The table that follows reports the distance to the site's neighbours and substitution energy of 7 point defects in crystals that contain scandium, each calculated with PBEsol in VASP 6.6.1.

```
crystal    crystal structure                                                             defect  mean distance to neighbours (Å)  substitution energy (eV)
ScAlGa2N4              P-42m                                          Y-doped, cell of 32 atoms                           2.1751                       1.0
Sc3In2N5                C2/m                                         Ti-doped, cell of 30 atoms                           2.1670                       1.4
YScInN3                 P3m1                                         Sn-doped, cell of 24 atoms                           2.3015                       5.1
ScAl3C3             P6_3/mmc                                         Sn-doped, cell of 42 atoms                           2.1720                       2.4
ScAlN2                  C2/m  Si-doped, +1% biaxial strain in the (001) plane, cell of 32 atoms                           2.0258                       1.8
Sc3ZrN4                Pm-3m                                          P-doped, cell of 32 atoms                           2.4077                       3.2
YSc4N5                  R-3m                                         Si-doped, cell of 30 atoms                           2.5462                       6.5
```

Among these crystals, Si-doped YSc4N5 has the largest distance to the site's neighbours at 2.5462 Å, while Si-doped ScAlN2 has the smallest at 2.0258 Å. Crystals with a higher substitution energy tend to have a larger distance to the site's neighbours as well.

Compare Si-doped ScAlN2 with Y-doped ScAlGa2N4. The substitution energy is higher for Si-doped ScAlN2 (1.8 eV against 1.0 eV), but the distance to the site's neighbours of Si-doped ScAlN2 is smaller (2.0258 Å against 2.1751 Å). The mean distance to the site's neighbours is 2.1243 Å among the 3 crystals that contain aluminium and 2.3556 Å among the rest.

The defects are neutral, and their energies refer to atoms exchanged with the pure elements.